# Table of gap between filled and empty levels and defect formation energy for oxygen interstitials

The table lists gap between filled and empty levels and defect formation energy for 7 oxygen interstitials, calculated with rev-vdW-DF2 in VASP.

```
crystal	crystal structure	defect	gap between filled and empty levels (eV)	defect formation energy (eV)
C	R-3m	O interstitial, cell of 33 atoms	0.3	2.2
BP	P-6m2	O interstitial, cell of 37 atoms	0.5	-1.3
NbReW2S8	Pmm2	O interstitial, cell of 25 atoms	0.6	0.8
MoS2	P6_3/mmc	O interstitial, cell of 25 atoms	0.7	-0.2
WS2	P6_3/mmc	O interstitial, cell of 25 atoms	0.9	-0.1
GeSnO2	P4/nmm	O interstitial, cell of 33 atoms	1.3	-2.3
BN	P-6m2	O interstitial, cell of 37 atoms	3.1	1.5
```

The largest gap between filled and empty levels in the table belongs to the O interstitial in BN (3.1 eV), the smallest to the O interstitial in C (0.3 eV). Sorting the entries by gap between filled and empty levels does not produce any recognizable order in defect formation energy. The defects carry no charge, and the pure elements serve as the reservoirs for exchanged atoms.